Crystals of space group Im-3m: volume per atom and density

Calculations with PBE in VASP 6.6.1 provided the volume per atom and density of the 16 crystals of space group Im-3m in the table. The mean atomic mass is not a calculated result but follows directly from the chemical formula.

| crystal | volume per atom (Å³) | mean atomic mass (u) | density (g/cm³) |
|---|---|---|---|
| Sr4Bi | 50.49 | 112 | 3.7 |
| BiTe4 | 37.88 | 144 | 6.3 |
| Si2P3 | 35.18 | 30 | 1.4 |
| Y4Os | 30.56 | 109 | 5.9 |
| Bi3F | 30.36 | 161 | 8.8 |
| GaSn4 | 29.23 | 109 | 6.2 |
| AlSn4 | 28.79 | 100 | 5.8 |
| Al4In | 24.54 | 45 | 3.0 |
| Hf4Cl3 | 19.47 | 117 | 10.0 |
| AgOs4 | 18.46 | 174 | 15.6 |
| Zn4F3 | 14.61 | 46 | 5.2 |
| Ru4Si3 | 13.74 | 70 | 8.4 |
| AlNi3 | 13.21 | 51 | 6.4 |
| SnF3 | 12.63 | 44 | 5.8 |
| Mg3SnO4 | 11.40 | 32 | 4.7 |
| Si4C3 | 10.48 | 21 | 3.4 |

The density ranges from 1.4 g/cm³ for Si2P3 to 15.6 g/cm³ for AgOs4. With some exceptions, the crystals with a higher mean atomic mass are also those with a higher density. Compared with AlNi3, Sr4Bi has a higher mean atomic mass (112 u against 51 u) and nevertheless a lower density (3.7 g/cm³ against 6.4 g/cm³). Since density is mean atomic mass over volume per atom, Sr4Bi is less dense than AlNi3 despite its heavier atoms: they take up more room (50.49 Å³ against 13.21 Å³). A further exception is Y4Os: its mean atomic mass of 109 u is higher than that of Ru4Si3 (70 u), yet its density of 5.9 g/cm³ is lower than that of Ru4Si3 (8.4 g/cm³). The heavier atoms of Y4Os do not make it denser than Ru4Si3, because its volume per atom of 30.56 Å³ is sufficiently larger than the 13.74 Å³ of Ru4Si3. Measured volumes are generally slightly smaller than those from PBE, and measured densities slightly higher.